The table lists the mean nearest-neighbour distance and minimum direct gap of 9 crystals that contain tellurium, calculated with r2SCAN+D4 in the unnamed code. Mean atomic mass comes from the formula, not from the calculations.

```json
[
  {"crystal": "BiSbTe3 (R3m)", "mean atomic mass (u)": 142.71, "mean nearest-neighbour distance (Å)": 3.06, "minimum direct gap (eV)": 0.53},
  {"crystal": "InTe (R3m)", "mean atomic mass (u)": 121.21, "mean nearest-neighbour distance (Å)": 2.82, "minimum direct gap (eV)": 0.78},
  {"crystal": "CdTe (R3m)", "mean atomic mass (u)": 120.00, "mean nearest-neighbour distance (Å)": 2.83, "minimum direct gap (eV)": 1.24},
  {"crystal": "Ga2Te5 (I4/m)", "mean atomic mass (u)": 111.06, "mean nearest-neighbour distance (Å)": 2.70, "minimum direct gap (eV)": 1.27},
  {"crystal": "MgCd5Te4Se2 (P3m1)", "mean atomic mass (u)": 104.56, "mean nearest-neighbour distance (Å)": 2.74, "minimum direct gap (eV)": 0.93},
  {"crystal": "ZnTe (zinc blende)", "mean atomic mass (u)": 96.49, "mean nearest-neighbour distance (Å)": 2.64, "minimum direct gap (eV)": 1.85},
  {"crystal": "B2Te5 (I4/m)", "mean atomic mass (u)": 94.23, "mean nearest-neighbour distance (Å)": 2.39, "minimum direct gap (eV)": 1.19},
  {"crystal": "MgTe (R3m)", "mean atomic mass (u)": 75.95, "mean nearest-neighbour distance (Å)": 2.79, "minimum direct gap (eV)": 3.20},
  {"crystal": "TeH3C4 (P2_1/c)", "mean atomic mass (u)": 22.33, "mean nearest-neighbour distance (Å)": 1.24, "minimum direct gap (eV)": 2.17}
]
```

Where the minimum direct gap is larger, the mean atomic mass is mostly lower. One exception: CdTe has a larger minimum direct gap than MgCd5Te4Se2 (1.24 eV against 0.93 eV), while its mean atomic mass is higher (120.00 u against 104.56 u). MgTe has the largest minimum direct gap in the table (3.20 eV), and BiSbTe3 has the smallest (0.53 eV).